Density of states near the Fermi level, formation energy and mean nearest-neighbour distance for crystals that contain titanium

This page collects calculated density of states near the Fermi level, formation energy and mean nearest-neighbour distance for 13 crystals that contain titanium. The calculations used r2SCAN as implemented in VASP 6.6.1.

| crystal | DOS within 0.2 eV of the Fermi level (states/eV per atom) | formation energy (eV/atom) | mean nearest-neighbour distance (Å) |
|---|---|---|---|
| HfTiC2 (R-3m) | 0.13 | −1.069 | 2.230 |
| TiWMoSi3 (Amm2) | 0.14 | −0.284 | 2.624 |
| HfTiNb2C2N2 (P3m1) | 0.20 | −1.210 | 2.203 |
| Ti3CN2 (Immm) | 0.35 | −1.703 | 2.124 |
| HfTi3NbN5 (I4mm) | 0.36 | −1.811 | 2.124 |
| Ti5CN4 (I4/m) | 0.39 | −1.817 | 2.108 |
| Ti2AlRu3 (P4/mmm) | 0.41 | −0.852 | 2.624 |
| Zr2HfTiN2 (Pm) | 0.43 | −1.406 | 2.176 |
| Ti3VSi2Ge2 (Pm) | 0.49 | −0.596 | 2.495 |
| TiVO4 (I-4m2) | 0.53 | −2.965 | 1.917 |
| HfTiV2Si4 (Pm) | 0.57 | −0.561 | 2.461 |
| TiWC2 (Pmm2) | 0.71 | −0.168 | 2.176 |
| TiAg3 (P4/mmm) | 0.76 | 0.061 | 2.855 |

- Crystals with a larger mean nearest-neighbour distance mostly have a higher formation energy as well.
- The tendency does not hold for Ti2AlRu3 and TiWC2. With a mean nearest-neighbour distance of 2.624 Å against 2.176 Å, Ti2AlRu3 still has a formation energy of −0.852 eV/atom, which is lower than the −0.168 eV/atom of TiWC2.
- Crystals that contain silicon (3 of them) average −0.480 eV/atom in formation energy, compared with −1.294 eV/atom for the remaining entries.
- Across the table the formation energy ranges from −2.965 eV/atom for TiVO4 to 0.061 eV/atom for TiAg3.